Density and volume per atom in crystals that contain molybdenum, calculated values

PBEsol calculations in the unnamed plane-wave code supply the density and volume per atom for the 17 crystals that contain molybdenum of this table.

```
crystal,structure,density (g/cm³),volume per atom (Å³)
Al3Mo,I4/mmm,4.946,14.8
WMoC2,Pmc2_1,12.335,10.2
TaWMoAs3,P-6m2,11.690,16.2
Sr2MgMoO6,I4/m,5.345,12.2
HfTiMo2Si8,Pm,6.150,14.5
Co6MoSi6,P6/mmm,6.994,11.3
CrMo2Si2N5,R3m,7.038,8.7
Al2W5Mo,P-4m2,14.652,15.1
MoPbO5,Amm2,6.033,15.1
WMoN2,Pmm2,12.798,10.0
CuRuMo2,Cmmm,10.684,13.9
CdMoF6,R-3,4.345,15.4
MoTe3O12,Pmm2,5.076,13.7
TaNb2Co7Mo3,R3m,10.723,12.7
Ti3MoN4,Cmmm,6.518,9.4
Hf2Ti3MoN6,Cm,9.279,10.1
TaWMoP3,P-6m2,10.501,14.6
```

The density and the volume per atom vary here without a clear connection. Density equals mean atomic mass divided by volume per atom. For masses in u and volumes in Å³ the conversion factor to g/cm³ is 1.6605. The 4 crystals that contain nitrogen have a mean volume per atom of 9.6 Å³. The others average 13.8 Å³.